Calculated values of the minimum direct gaps are presented for 15 crystals of space group P3m1. The calculations were carried out with PySCF at the PW91 level. The crystal structures had previously been relaxed with PBEsol. Unlike the other columns, the mean atomic mass is determined by the formula and not by calculation.

\begin{tabular}{lrr}
\hline
crystal & mean atomic mass (u) & minimum direct gap (eV) \\
\hline
Si5SnC6 & 27.60 & 2.563 \\
Al2GaN3 & 27.62 & 3.046 \\
Si3SnC4 & 31.38 & 2.617 \\
Ga3AlN4 & 36.52 & 2.185 \\
Si3PbC4 & 42.44 & 1.699 \\
ScInN2 & 46.95 & 1.494 \\
SiGe & 50.36 & 0.565 \\
Zn3CdS4 & 54.60 & 1.614 \\
YGaP2 & 55.14 & 1.136 \\
Si3Ge5 & 55.93 & 0.343 \\
Al3SbAs2 & 58.76 & 0.740 \\
Ga3AlAs4 & 66.98 & 0.647 \\
ZnCdSe2 & 83.93 & 0.731 \\
CdHgS2 & 94.28 & 0.257 \\
ZnCdTe2 & 108.25 & 0.759 \\
\hline
\end{tabular}

Values of the minimum direct gap range from 0.257 eV for CdHgS2 to 3.046 eV for Al2GaN3. A larger minimum direct gap is, for the most part, accompanied by a lower mean atomic mass. ZnCdTe2 and Si3Ge5 run counter to this tendency. The minimum direct gap of ZnCdTe2 (0.759 eV) exceeds that of Si3Ge5 (0.343 eV), whereas the mean atomic mass of ZnCdTe2 (108.25 u) is higher than that of Si3Ge5 (55.93 u). The tendency is broken too by Al3SbAs2 relative to SiGe: despite the larger minimum direct gap of Al3SbAs2 (0.740 eV, against 0.565 eV for SiGe), the mean atomic mass of Al3SbAs2 (58.76 u) is higher than that of SiGe (50.36 u). The mean minimum direct gap is 2.293 eV for the 3 crystals that contain carbon and 1.126 eV for all others.